## The maximum shift of a host atom and defect formation energy of hydrogen interstitials in crystals that contain phosphorus from calculation

The table below lists the maximum shift of a host atom and defect formation energy of 7 hydrogen interstitials in crystals that contain phosphorus, all calculated with SevenNet-0 in SevenNet.

| crystal | crystal structure | defect | max. shift of a host atom (Å) | defect formation energy (eV) |
|---|---|---|---|---|
| TaWMo4P6 | Pmm2 | H interstitial, cell of 25 atoms | 0.17 | 0.980 |
| Ga2InP3 | P3m1 | H interstitial, cell of 25 atoms | 0.25 | 0.707 |
| SnP | rock salt | H interstitial, cell of 33 atoms | 0.31 | 0.907 |
| Al2Ga3As3P2 | R3m | H interstitial, cell of 31 atoms | 0.41 | 0.743 |
| GaP | R-3m | H interstitial, cell of 29 atoms | 0.42 | 0.716 |
| GaAlP2 | P3m1 | H interstitial, cell of 37 atoms | 0.44 | 0.635 |
| GaInSbP | P222_1 | H interstitial, cell of 33 atoms | 0.57 | 0.572 |

If you sort the table by maximum shift of a host atom, you will find that a larger maximum shift of a host atom generally means a lower defect formation energy. Look at the H interstitial in Al2Ga3As3P2 and the H interstitial in Ga2InP3 to see that the rule is not strict: the H interstitial in Al2Ga3As3P2 has a larger maximum shift of a host atom (0.41 Å against 0.25 Å), but a higher defect formation energy (0.743 eV against 0.707 eV).

The defect energies in this report are for neutral defects, with atoms exchanged with the pure elements.